# Crystals of space group C2 that contain platinum: calculated volume per atom, density and lattice parameter c

This table covers 9 crystals of space group C2 that contain platinum. The columns give volume per atom, density and lattice parameter c, calculated with r2SCAN using VASP. Unlike the other columns, the mean atomic mass follows from the formula and was not calculated.

```
crystal       mean atomic mass (u)  volume per atom (Å³)  density (g/cm³)  c (Å)
Zr2Ti2Pt3Si5                 83.65                 16.20             8.58  5.400
Pd7PtMo4                    110.32                 14.90            12.30  4.811
V4Pd5Pt3                    110.09                 14.27            12.82  4.650
Pd5Pt3Mo4                   125.10                 14.97            13.87  4.812
Ag3Au2Pt                    152.10                 16.96            14.89  5.018
Pd3Pt5Mo4                   139.87                 15.04            15.44  4.815
CuPt                        129.31                 13.63            15.76  4.602
Pd5Pt3W4                    154.39                 15.02            17.07  4.818
AgAu2Pt3                    181.17                 16.31            18.45  4.866
```

The lattice parameter c ranges from 4.602 Å for CuPt to 5.400 Å for Zr2Ti2Pt3Si5. The lattice parameter c and the volume per atom tend to rise together. Zr2Ti2Pt3Si5 and Ag3Au2Pt go against the tendency. The lattice parameter c is larger for Zr2Ti2Pt3Si5, at 5.400 Å against 5.018 Å. Its volume per atom is still smaller, at 16.20 Å³ against 16.96 Å³.